For 11 crystals that contain molybdenum, the longitudinal speed of sound, mean nearest-neighbour distance and Poisson's ratio were calculated with EAM using LAMMPS, and the results are given below.

```json
[
  {"crystal": "TiNiWMo (F-43m)", "longitudinal speed of sound (km/s)": 5.25, "mean nearest-neighbour distance (Å)": 2.7079, "Poisson's ratio": 0.326},
  {"crystal": "Ta5CoMo4 (P4/mmm)", "longitudinal speed of sound (km/s)": 4.75, "mean nearest-neighbour distance (Å)": 2.7465, "Poisson's ratio": 0.330},
  {"crystal": "Ta2Mo3 (R-3m)", "longitudinal speed of sound (km/s)": 5.26, "mean nearest-neighbour distance (Å)": 2.7380, "Poisson's ratio": 0.314},
  {"crystal": "CoMo3 (P4/mmm)", "longitudinal speed of sound (km/s)": 5.86, "mean nearest-neighbour distance (Å)": 2.6840, "Poisson's ratio": 0.289},
  {"crystal": "WMo6 (R-3)", "longitudinal speed of sound (km/s)": 6.26, "mean nearest-neighbour distance (Å)": 2.7274, "Poisson's ratio": 0.298},
  {"crystal": "TiTaMo6 (P4/mmm)", "longitudinal speed of sound (km/s)": 5.99, "mean nearest-neighbour distance (Å)": 2.7497, "Poisson's ratio": 0.303},
  {"crystal": "Ta5Mo3 (P4/mmm)", "longitudinal speed of sound (km/s)": 4.68, "mean nearest-neighbour distance (Å)": 2.7910, "Poisson's ratio": 0.329},
  {"crystal": "Pd5Pt3Mo4 (C2)", "longitudinal speed of sound (km/s)": 3.97, "mean nearest-neighbour distance (Å)": 2.7718, "Poisson's ratio": 0.417},
  {"crystal": "TaWMo4 (Cmme)", "longitudinal speed of sound (km/s)": 5.68, "mean nearest-neighbour distance (Å)": 2.7357, "Poisson's ratio": 0.306},
  {"crystal": "FeMo2 (P-3m1)", "longitudinal speed of sound (km/s)": 5.92, "mean nearest-neighbour distance (Å)": 2.6355, "Poisson's ratio": 0.287},
  {"crystal": "FeMo3 (Fm-3m)", "longitudinal speed of sound (km/s)": 5.96, "mean nearest-neighbour distance (Å)": 2.6708, "Poisson's ratio": 0.282}
]
```

The largest mean nearest-neighbour distance was found for Ta5Mo3, at 2.7910 Å. The smallest mean nearest-neighbour distance belonged to FeMo2, at 2.6355 Å. A higher Poisson's ratio generally went together with a larger mean nearest-neighbour distance. One exception was TiNiWMo: its Poisson's ratio was higher than that of TiTaMo6 (0.326 against 0.303), yet its mean nearest-neighbour distance was smaller (2.7079 Å against 2.7497 Å).